This memo covers 13 crystals of four elements. Their effective hole mass and band gap were calculated with GPAW using r2SCAN+D3(BJ), and the results are tabulated below. The geometries used here are those obtained from an earlier relaxation with PBE+D3(BJ).

```json
[
  {"crystal": "BiSbTeSe2", "structure": "R3m", "hole mass (mₑ)": 0.12, "band gap (eV)": 0.555},
  {"crystal": "AlGa4In3Te8", "structure": "P3m1", "hole mass (mₑ)": 0.20, "band gap (eV)": 0.518},
  {"crystal": "GaIn3Se3S", "structure": "P3m1", "hole mass (mₑ)": 0.24, "band gap (eV)": 0.817},
  {"crystal": "Ga4In4Se5S3", "structure": "P3m1", "hole mass (mₑ)": 0.33, "band gap (eV)": 0.982},
  {"crystal": "Ga2In4Se3S3", "structure": "Cm", "hole mass (mₑ)": 0.39, "band gap (eV)": 1.485},
  {"crystal": "Al2In4Se3S3", "structure": "Cm", "hole mass (mₑ)": 1.03, "band gap (eV)": 1.573},
  {"crystal": "GaSbI3Cl3", "structure": "P3", "hole mass (mₑ)": 1.11, "band gap (eV)": 2.012},
  {"crystal": "ZnPbNCl", "structure": "P3m1", "hole mass (mₑ)": 1.16, "band gap (eV)": 1.689},
  {"crystal": "Na2CaH2Cl2", "structure": "P4/mmm", "hole mass (mₑ)": 1.18, "band gap (eV)": 3.166},
  {"crystal": "LiAsNF", "structure": "R3m", "hole mass (mₑ)": 1.46, "band gap (eV)": 1.766},
  {"crystal": "LiS2ClO2", "structure": "Imm2", "hole mass (mₑ)": 1.49, "band gap (eV)": 2.268},
  {"crystal": "K2CaH2Cl2", "structure": "P4/mmm", "hole mass (mₑ)": 1.75, "band gap (eV)": 4.004},
  {"crystal": "CuAuO4F2", "structure": "C2", "hole mass (mₑ)": 2.28, "band gap (eV)": 0.613}
]
```

The data suggest that the effective hole mass is generally larger for crystals with a larger band gap. Compare GaSbI3Cl3 with CuAuO4F2: band gap 2.012 eV against 0.613 eV, effective hole mass 1.11 mₑ against 2.28 mₑ. Here the larger band gap comes with a smaller effective hole mass, contrary to the tendency. CuAuO4F2 shows the largest effective hole mass in the table, at 2.28 mₑ, whilst BiSbTeSe2 shows the smallest, at 0.12 mₑ.